Summary of calculated density of states near the Fermi level and maximum atomic spin moment in point defects in crystals that contain nickel

This table covers 13 point defects in crystals that contain nickel. The density of states near the Fermi level and maximum atomic spin moment shown for each were computed with LDA, and the runs were done in VASP. Before these calculations, all structures had been relaxed with PBEsol.

| crystal | crystal structure | defect | DOS within 0.4 eV of the Fermi level (states/eV per atom) | max. spin moment of an atom (μB) |
|---|---|---|---|---|
| MnFeNi4Pd2 | Pm | 25% Pt | 1.00 | 3.449 |
| Fe2Ni3Pt3 | Pmm2 | 16.7% Pd | 1.05 | 2.929 |
| MnFeCo2Ni4 | Pmm2 | 25% Cu | 1.08 | 2.908 |
| FeNi3 | Cu3Au type | Hf-doped, cell of 32 atoms | 1.04 | 2.732 |
| Fe2Co3Ni3 | P-4m2 | 16.7% Pd | 1.04 | 2.670 |
| Fe3Co2Ni | P4/mmm | Ni vacancy, cell of 23 atoms | 1.09 | 2.640 |
| Fe4CoNi2Pt | P4/mmm | Ga-doped, cell of 32 atoms | 1.06 | 2.398 |
| FeNi | R-3m | Ni vacancy, cell of 31 atoms | 1.31 | 2.292 |
| Mn2CoNiP2 | P2_1/m | 12.5% Fe | 0.72 | 2.291 |
| MnNiP | P-62m | 16.7% Pt | 0.70 | 2.187 |
| MnFe2NiB2 | Fmm2 | Cu-doped, cell of 36 atoms | 0.90 | 1.922 |
| Ni | fcc | Ta-doped, cell of 27 atoms | 1.56 | 0.523 |
| InNi3 | Cu3Au type | Ga-doped, cell of 32 atoms | 1.21 | 0.219 |

The density of states near the Fermi level spans from 0.70 states/eV per atom for MnNiP with 16.7% Pt to 1.56 states/eV per atom for Ta-doped Ni. Knowing the density of states near the Fermi level of a crystal here tells you little about its maximum atomic spin moment. Taking only the 5 crystals that contain manganese, the mean density of states near the Fermi level is 0.88 states/eV per atom. The remaining crystals average 1.17 states/eV per atom.